# Computed values for crystals of four elements: net spin moment per atom and band gap on the k-point mesh

For 14 crystals of four elements I ran r2SCAN calculations in VASP 6.6.1. The table shows the resulting net spin moment per atom and band gap on the k-point mesh. For the structures I used PBE+U relaxations done in advance, with a different method from the one used here. Zero stands for any gap under 0.1 eV. The mean atomic mass column comes straight from the chemical formula, not from the calculations.

```
crystal     structure  mean atomic mass (u)  net moment per atom (μB)  gap on the k-point mesh (eV)
CsCrTe2O6      P6_3mc                  53.6                      0.30                           2.3
TaMnCuO4       P4_322                  51.9                      0.00                           1.6
SrCr2BiO6          R3                  49.7                      0.50                           0.0
Rb5Mn2FeO6      I-42d                  49.2                      0.36                           0.7
Sr2InNiO5        Ima2                  47.6                      0.13                           0.0
KBaFeO3          Cmce                  46.7                      0.00                           2.5
Sr3ScNiO6        R-3c                  42.0                      0.09                           0.0
V3TlO2F6       P2_1/c                  41.9                      0.50                           0.3
KMn4SbO7       Cmc2_1                  37.9                      0.00                           0.4
BaV2NiO7         Pmmn                  37.3                      0.29                           0.0
Sr3CoSi2O8       C2/c                  36.1                      0.21                           1.6
Ca2CrCdO5          Cc                  36.1                      0.23                           0.0
MgCr4FeO8        Imm2                  29.7                      0.29                           0.6
LiCrFeF6         C2/c                  25.4                      0.11                           0.6
```

As far as I can tell, the net spin moment per atom doesn't follow the band gap on the k-point mesh here, in either direction.